Below are calculated mean nearest-neighbour distance and density for 16 crystals of space group C2/m. The calculations used PBE and ran in GPAW 26.7.0.

```
crystal     mean nearest-neighbour distance (Å)  density (g/cm³)
ScTi4TaGa8                                 2.65             6.95
HfTiO4                                     1.96             6.11
ZrTiZn2O6                                  1.96             4.75
Zr3HfO8                                    2.11             6.20
AlAg                                       2.79             6.60
CuAu2Sn3                                   2.74            10.10
NaAuO2                                     2.15             7.31
InCuTe2                                    2.85             7.13
Si3C                                       2.01             2.54
Cd8Se5S3                                   2.79             6.44
AlBAs2                                     2.11             4.19
TaW3Si8                                    2.64             9.48
AlInCu2O4                                  1.92             5.63
AlGaFe2F10                                 1.88             3.66
In4Sn                                      3.30             7.05
ZnCd5O6                                    2.29             7.73
```

The density and the mean nearest-neighbour distance tend to rise together. Where the density is higher, the mean nearest-neighbour distance is usually larger too. NaAuO2 and Cd8Se5S3 go against the trend. The density is 7.31 g/cm³ for NaAuO2 and 6.44 g/cm³ for Cd8Se5S3. But the mean nearest-neighbour distance is 2.15 Å for NaAuO2 and 2.79 Å for Cd8Se5S3, so it is smaller for NaAuO2. CuAu2Sn3 has the highest density in the table, at 10.10 g/cm³. Si3C has the lowest, at 2.54 g/cm³.

Measured volumes are usually a bit smaller than those from PBE. This makes the calculated densities slightly too low.